### Calculated band gaps of crystals of space group R3m that contain arsenic

The table below lists the band gaps of 15 crystals of space group R3m that contain arsenic, calculated with G0W0@PBE in VASP 6.6.1. The crystal structures were relaxed beforehand with PBE. Note on the mean atomic mass: it follows from the composition and is not an output of the calculations.

| crystal | mean atomic mass (u) | band gap (eV) |
|---|---|---|
| Al4AsP3 | 34 | 2.10 |
| Al5As2P3 | 38 | 2.05 |
| Al3GaAs2P2 | 45 | 1.96 |
| Al4As3P | 45 | 2.10 |
| AlGaAsP | 51 | 1.87 |
| AlGa3As2P2 | 56 | 1.73 |
| Al4SbAs3 | 57 | 1.42 |
| Ga5As2P3 | 59 | 1.68 |
| AlInAsP | 62 | 1.30 |
| Ga4As3P | 67 | 1.28 |
| Zr2Fe2AsI | 83 | 0.24 |
| AlAuAsCl | 84 | 1.83 |
| AlAuAsI | 106 | 1.71 |
| Tl3AsS3 | 112 | 1.79 |
| Tl3AsSe3 | 132 | 1.38 |

Sorting the table by mean atomic mass shows the band gap generally decreasing, with some exceptions. For AlAuAsCl and Al4SbAs3 the pattern is reversed: AlAuAsCl has the higher mean atomic mass (84 u vs 57 u) but the larger band gap (1.83 eV vs 1.42 eV).

For Zr2Fe2AsI, the mean atomic mass is 83 u and the band gap 0.24 eV. For AlAuAsCl, the figures are 84 u and 1.83 eV, so a similar mean atomic mass comes with a clearly different band gap. The mean band gap is 1.81 eV among the 10 crystals that contain aluminium and 1.27 eV among the rest.